For 8 point defects in crystals that contain germanium, the substitution energy and distance to the site's neighbours were calculated with rev-vdW-DF2, using VASP, and the results are collected in the following table.

```json
[
  {"crystal": "GeSb4Te7", "crystal structure": "P-3m1", "defect": "Pb-doped, cell of 36 atoms", "substitution energy (eV)": -0.300, "mean distance to neighbours (Å)": 3.21},
  {"crystal": "Sc4GeTe7", "crystal structure": "P-3m1", "defect": "I-doped, cell of 36 atoms", "substitution energy (eV)": 0.495, "mean distance to neighbours (Å)": 3.16},
  {"crystal": "GeSb2Te3S", "crystal structure": "R3m", "defect": "As-doped, cell of 28 atoms", "substitution energy (eV)": 0.263, "mean distance to neighbours (Å)": 3.04},
  {"crystal": "Ge2As2Te5", "crystal structure": "P-3m1", "defect": "Ga-doped, cell of 36 atoms", "substitution energy (eV)": -0.243, "mean distance to neighbours (Å)": 2.97},
  {"crystal": "AlGe2SbTe5", "crystal structure": "P3m1", "defect": "Bi-doped, cell of 36 atoms", "substitution energy (eV)": 0.960, "mean distance to neighbours (Å)": 2.96},
  {"crystal": "GeSnS4", "crystal structure": "P-3m1", "defect": "Sb-doped, cell of 24 atoms", "substitution energy (eV)": 1.448, "mean distance to neighbours (Å)": 2.81},
  {"crystal": "Sc2Ge2S5", "crystal structure": "P-3m1", "defect": "Zr-doped, cell of 36 atoms", "substitution energy (eV)": 1.241, "mean distance to neighbours (Å)": 2.62},
  {"crystal": "GeSiC2", "crystal structure": "P-6m2", "defect": "Ga-doped, cell of 36 atoms", "substitution energy (eV)": 1.025, "mean distance to neighbours (Å)": 1.86}
]
```

The substitution energy is highest for Sb-doped GeSnS4, at 1.448 eV, and lowest for Pb-doped GeSb4Te7, at -0.300 eV. As the distance to the site's neighbours increases, the substitution energy mostly decreases. I-doped Sc4GeTe7 and Ga-doped Ge2As2Te5 form an exception: with distance to the site's neighbours values of 3.16 Å and 2.97 Å, the substitution energy of I-doped Sc4GeTe7 (0.495 eV) is higher than that of Ga-doped Ge2As2Te5 (-0.243 eV). Another case that does not follow the tendency concerns Sb-doped GeSnS4 and Ga-doped GeSiC2. Sb-doped GeSnS4 has the larger distance to the site's neighbours of the two (2.81 Å compared with 1.86 Å), whereas its substitution energy is higher, at 1.448 eV compared with 1.025 eV for Ga-doped GeSiC2. Separating the 5 crystals that contain tellurium from the others gives mean substitution energies of 0.235 eV and 1.238 eV, respectively. Ga-doped Ge2As2Te5 (distance to the site's neighbours 2.97 Å, substitution energy -0.243 eV) and Bi-doped AlGe2SbTe5 (distance to the site's neighbours 2.96 Å, substitution energy 0.960 eV) agree closely in the first property and differ clearly in the second. The defects are neutral, and their energies refer to atoms exchanged with the pure elements.